For 12 point defects in crystals that contain carbon, the distance to the site's neighbours and density of states near the Fermi level were calculated with r2SCAN in VASP 6.6.1. The values are collected in the following table.

```
crystal      crystal structure                      defect  mean distance to neighbours (Å)  DOS within 0.4 eV of the Fermi level (states/eV per atom)
Ta2GaC                P6_3/mmc  Pb-doped, cell of 32 atoms                             3.01                                                       0.36
MgZrInC                  P-6m2   O-doped, cell of 32 atoms                             2.34                                                       0.27
NbMoCN                    P3m1                      25% Sb                             2.30                                                       0.42
ZrTa2C3                  P-3m1  Sc-doped, cell of 24 atoms                             2.32                                                       0.26
Zr3Ta3Al2C4              P-3m1                       25% N                             2.27                                                       0.32
Mo2C                      Pbcn                    12.5% Si                             2.34                                                       0.58
Si2Ge3C                   P3m1  Bi-doped, cell of 24 atoms                             2.62                                                       0.14
HfWCN                     P3m1  Zr-doped, cell of 36 atoms                             2.34                                                       0.37
Cr2AlC                P6_3/mmc                    12.5% In                             2.78                                                       0.79
TaNbVC3                   P3m1  Mo-doped, cell of 24 atoms                             2.18                                                       0.38
Si5C                     P-6m2   P-doped, cell of 36 atoms                             2.27                                                       0.15
HfTi2CN2                  P3m1                     12.5% P                             2.39                                                       0.33
```

With 3.01 Å, the distance to the site's neighbours of Pb-doped Ta2GaC is the largest in the table. That of Mo-doped TaNbVC3, 2.18 Å, is the smallest. Knowing the density of states near the Fermi level of a crystal in this table gives no clear indication of its distance to the site's neighbours.